### Minimum optical phonon frequency and shear modulus across crystals of space group P3m1 that contain tin

Below are minimum optical phonon frequency and shear modulus of 13 crystals of space group P3m1 that contain tin. None of the values is measured. They were computed in the unnamed plane-wave code with PBE.

| crystal | min. optical phonon at Γ (cm⁻¹) | shear modulus (GPa) |
|---|---|---|
| Si5SnC6 | 90.19 | 154.8 |
| Si3SnC2 | 81.26 | 63.0 |
| Si3Ge2SnC2 | 61.88 | 56.3 |
| Si4GeSn | 59.61 | 49.0 |
| Si5Sn | 67.14 | 48.2 |
| Ge11Sn | 34.24 | 39.6 |
| Si3Ge3Sn2 | 39.60 | 36.7 |
| Mg4SiSn3P8 | 54.54 | 21.7 |
| Mg4SiSn3As8 | 31.98 | 17.2 |
| CdSn2Te2Se | 32.48 | 16.3 |
| Si2SnPb5 | 16.00 | 13.3 |
| Sn2PbTe2Se | 20.62 | 11.1 |
| KTlSnF6 | −42.66 | 6.2 |

The shear modulus and the minimum optical phonon frequency tend to rise together. Crystals with a higher shear modulus mostly have a higher minimum optical phonon frequency. The trend fails for Ge11Sn and Mg4SiSn3P8. By shear modulus, Ge11Sn is ahead: 39.6 GPa against 21.7 GPa. By minimum optical phonon frequency, the result is lower for Ge11Sn: 34.24 cm⁻¹ against 54.54 cm⁻¹. Split the table by whether the crystals contain carbon. The 3 that do average 77.78 cm⁻¹ in minimum optical phonon frequency. The rest average 31.36 cm⁻¹. The table lists imaginary frequencies as negative values. Any imaginary frequency means this form of the structure is not stable.